# Formation energy, elastic constant C13 and elastic constant C12 of crystals that contain lithium

This table covers 11 crystals that contain lithium. The columns give formation energy, elastic constant C13 and elastic constant C12, calculated with MACE-MPA-0+D3(BJ) using MACE 0.3.16. The mean atomic mass comes directly from the formula, not from the calculations.

```
crystal	formation energy (eV/atom)	mean atomic mass (u)	C13 (GPa)	C12 (GPa)
Li2NiH4 (I4/mmm)	-0.33	10.9	4.0	-8
Li2PdH4 (I4/mmm)	-0.38	17.8	9.1	-7
Li4GaIn3Se8 (R3m)	-0.83	67.1	21.1	32
LiTaN2 (R-3m)	-0.99	54.0	36.2	94
LiNbS3 (R3c)	-1.00	39.2	38.1	50
KLiO2 (P6_3/mmc)	-1.14	19.5	14.9	150
LiMg2AlSe4 (I-42m)	-1.18	49.8	40.6	37
Li2TiTeO6 (R3)	-2.23	28.5	90.6	61
Li2NbSbO6 (R-3)	-2.29	32.5	93.9	63
LiTaNbAgO6 (R3)	-2.41	48.5	84.9	93
KLiTaNbO6 (R3)	-2.72	41.6	43.6	28
```

Where the formation energy is higher, the elastic constant C13 is usually lower. LiTaN2 and KLiO2 go against the tendency. The formation energy is higher for LiTaN2, at -0.99 eV/atom against -1.14 eV/atom. Its elastic constant C13 is still higher, at 36.2 GPa against 14.9 GPa. The 5 crystals that contain oxygen have a mean elastic constant C13 of 65.6 GPa. The others average 24.9 GPa.